Calculations with MS2 in GPAW provided the lattice parameter a, density and elastic constant C44 of the 11 crystals with the rock-salt structure listed here.

```json
[
  {"crystal": "AgCl", "a (Å)": 5.54, "density (g/cm³)": 5.60, "C44 (GPa)": 4.09},
  {"crystal": "PbSe", "a (Å)": 6.12, "density (g/cm³)": 8.28, "C44 (GPa)": 17.22},
  {"crystal": "PbS", "a (Å)": 5.94, "density (g/cm³)": 7.59, "C44 (GPa)": 19.36},
  {"crystal": "LaS", "a (Å)": 5.86, "density (g/cm³)": 5.64, "C44 (GPa)": 23.02},
  {"crystal": "CeS", "a (Å)": 5.65, "density (g/cm³)": 6.36, "C44 (GPa)": 26.14},
  {"crystal": "GeS", "a (Å)": 5.38, "density (g/cm³)": 4.47, "C44 (GPa)": 34.66},
  {"crystal": "NiO", "a (Å)": 4.19, "density (g/cm³)": 6.75, "C44 (GPa)": 69.11},
  {"crystal": "ZnO", "a (Å)": 4.27, "density (g/cm³)": 6.94, "C44 (GPa)": 82.86},
  {"crystal": "MgO", "a (Å)": 4.21, "density (g/cm³)": 3.58, "C44 (GPa)": 148.91},
  {"crystal": "NbC", "a (Å)": 4.46, "density (g/cm³)": 7.84, "C44 (GPa)": 178.19},
  {"crystal": "TaC", "a (Å)": 4.45, "density (g/cm³)": 14.57, "C44 (GPa)": 182.67}
]
```

Crystals with a larger lattice parameter a mostly have a lower elastic constant C44. The tendency fails for NbC and NiO. Although NbC has the larger lattice parameter a, 4.46 Å against 4.19 Å, its elastic constant C44 of 178.19 GPa is higher than the 69.11 GPa of NiO. The same holds for PbS relative to AgCl: the lattice parameter a is larger for PbS (5.94 Å vs. 5.54 Å), whereas the elastic constant C44 is higher (19.36 GPa vs. 4.09 GPa). Crystals that contain sulfur, 4 in this table, reach a mean elastic constant C44 of 25.79 GPa. The remaining crystals have a mean of 97.58 GPa. NiO and MgO have almost the same lattice parameter a (4.19 Å and 4.21 Å) but clearly different elastic constant C44 (69.11 GPa and 148.91 GPa). The highest elastic constant C44 belongs to TaC (182.67 GPa). The lowest belongs to AgCl (4.09 GPa).